Crystals of space group Cm that contain phosphorus: minimum optical phonon frequency, shear modulus, bulk modulus and formation energy

The values in the following table, the minimum optical phonon frequency, shear modulus, bulk modulus and formation energy of 10 crystals of space group Cm that contain phosphorus, were obtained from PET-MAD-S 1.6 calculations in UPET.

```
crystal     min. optical phonon at Γ (cm⁻¹)  shear modulus (GPa)  bulk modulus (GPa)  formation energy (eV/atom)
TaNb5P6                                 112                98.38                 169                      −1.095
Al3Ga3P2N4                               97                76.66                 148                      −0.791
Al3GaB2P6                               107                67.75                  98                      −0.410
Ga3AsPN                                  78                58.57                  95                      −0.369
Al2Ga5InP8                               57                46.25                  78                      −0.536
Al5Sb2As2P                               63                35.66                  62                      −0.458
GaIn5P6                                  57                33.29                  66                      −0.388
Al3GaSb3P                                51                31.49                  56                      −0.309
GaIn5As3P3                               50                29.63                  61                      −0.383
In6AsP5                                  52                28.60                  63                      −0.375
```

On the whole, the shear modulus is lower where the formation energy is higher, although the rule is not strict. Not every pair fits, however. Compared with GaIn5P6, Ga3AsPN has the higher formation energy, −0.369 eV/atom against −0.388 eV/atom, and still its shear modulus of 58.57 GPa is higher than the 33.29 GPa of GaIn5P6. Although the formation energy of Ga3AsPN (−0.369 eV/atom) is close to that of In6AsP5 (−0.375 eV/atom), their shear moduli differ clearly: 58.57 GPa against 28.60 GPa.